**Crystals of space group R-3 that contain oxygen: refractive index at 589 nm, lattice parameter c and refractive index at 193 nm**

For this part of the report we calculated the refractive index at 589 nm, lattice parameter c and refractive index at 193 nm of 8 crystals of space group R-3 that contain oxygen using HSE06 in VASP, and the results are collected in the table.

| crystal | refractive index at 589 nm | c (Å) | refractive index at 193 nm |
|---|---|---|---|
| MgSiO3 | 1.658 | 13.5501 | 1.77 |
| La2AlGaO6 | 2.003 | 13.1994 | 2.48 |
| La2ScAlO6 | 2.030 | 13.4160 | 2.65 |
| Ba2BiSbO6 | 2.144 | 14.7049 | 1.95 |
| LiVO3 | 2.287 | 14.0815 | 1.83 |
| VAgO3 | 2.502 | 16.5970 | 2.10 |
| VAuO3 | 2.981 | 17.2515 | 1.89 |
| VCuO3 | 3.941 | 14.4993 | 1.58 |

The lattice parameter c ranges from 13.1994 Å for La2AlGaO6 up to 17.2515 Å for VAuO3. In general, the refractive index at 589 nm and the lattice parameter c go up together, although not in every case. VCuO3 and VAgO3 depart from this pattern. The refractive index at 589 nm is higher for VCuO3 (3.941) than for VAgO3 (2.502), yet the lattice parameter c of VCuO3, at 14.4993 Å, is smaller than the 16.5970 Å found for VAgO3. We split the table into the 4 crystals that contain vanadium and the others. The mean lattice parameter c is 15.6073 Å for the first group and 13.7176 Å for the second.